Computed density, volume per atom and Debye temperature of crystals of two elements

The data cover 18 crystals of two elements. Their density, volume per atom and Debye temperature were computed in VASP at the LDA level. Unlike the other columns, the mean atomic mass is fixed by the formula.

```
crystal     structure  density (g/cm³)  volume per atom (Å³)  mean atomic mass (u)  elastic Debye temperature (K)
Ag2Se            Cmce            8.653                  18.9                 98.24                            151
BaSe        rock salt            5.192                  34.6                108.15                            219
Al2Cd       CdI2 type            5.212                  17.7                 55.46                            222
Mg2Pb    antifluorite            5.521                  25.6                 85.27                            240
SiGe2          Pmn2_1            4.508                  21.3                 57.78                            422
Al3Rh      Cu3Au type            5.483                  13.9                 45.96                            434
OsAs2            Pnnm           11.273                  16.7                113.36                            439
LiMg        CsCl type            1.370                  18.9                 15.62                            459
BeSe      zinc blende            4.423                  16.5                 43.99                            461
RhSi            P2_13            8.616                  12.6                 65.50                            483
Al2Co            Cmmm            5.108                  12.2                 37.63                            519
FeAs2            Pnnm            7.881                  14.4                 68.56                            544
Mn3Fe      Cu3Au type            9.197                  10.0                 55.16                            650
GeC       zinc blende            5.903                  11.9                 42.32                            727
Be5Pt           F-43m            7.779                   8.5                 40.02                            760
AlN         rock salt            4.197                   8.1                 20.49                           1231
LiH         rock salt            0.883                   7.5                  3.97                           1238
BN           wurtzite            3.565                   5.8                 12.41                           1932
```

The Debye temperature ranges from 151 K for Ag2Se to 1932 K for BN. The volume per atom and the Debye temperature tend to move in opposite directions. Where the volume per atom is larger, the Debye temperature is mostly lower. Mg2Pb and Ag2Se go against this tendency. Mg2Pb has the larger volume per atom of the two (25.6 Å³ against 18.9 Å³). Yet its Debye temperature is higher (240 K against 151 K). SiGe2 and Al2Cd form one more exception. With 21.3 Å³, SiGe2 has a larger volume per atom than Al2Cd with 17.7 Å³. Even so, SiGe2 has a higher Debye temperature, at 422 K against 222 K. Among the crystals, 3 contain selenium. Their mean Debye temperature is 277 K, against 687 K for the rest.

Measured volumes are usually slightly larger than those from LDA. The calculated densities are thus slightly too high.